A table of densities of states near the Fermi level for crystals that contain nitrogen

Below are the densities of states near the Fermi level of 11 crystals that contain nitrogen. They come from PBEsol calculations in SIESTA 5.4.2. We used structures relaxed with r2SCAN. The column for mean atomic mass is derived from the formula rather than calculated.

| crystal | mean atomic mass (u) | DOS within 0.2 eV of the Fermi level (states/eV per atom) |
|---|---|---|
| Ta3CN2 (Amm2) | 97.1 | 0.219 |
| Ti3CrCN3 (Cm) | 31.2 | 0.279 |
| Hf4CN2 (I-4m2) | 107.7 | 0.569 |
| CrN (P6_3/mmc) | 33.0 | 0.684 |
| ZrAlCN (R3m) | 36.1 | 0.056 |
| ZrHf2CN2 (Imm2) | 81.4 | 0.263 |
| La2BiN (P4/nmm) | 125.2 | 0.152 |
| ZrVN2 (R-3m) | 42.5 | 0.500 |
| B5As2N3 (Imm2) | 24.6 | 0.030 |
| Zr2HfCN2 (P-3m1) | 66.8 | 0.284 |
| HfWMo2N4 (P3m1) | 76.3 | 0.365 |

Here, knowing the mean atomic mass says little about the density of states near the Fermi level. CrN has the highest density of states near the Fermi level, 0.684 states/eV per atom. B5As2N3 has the lowest density of states near the Fermi level, 0.030 states/eV per atom.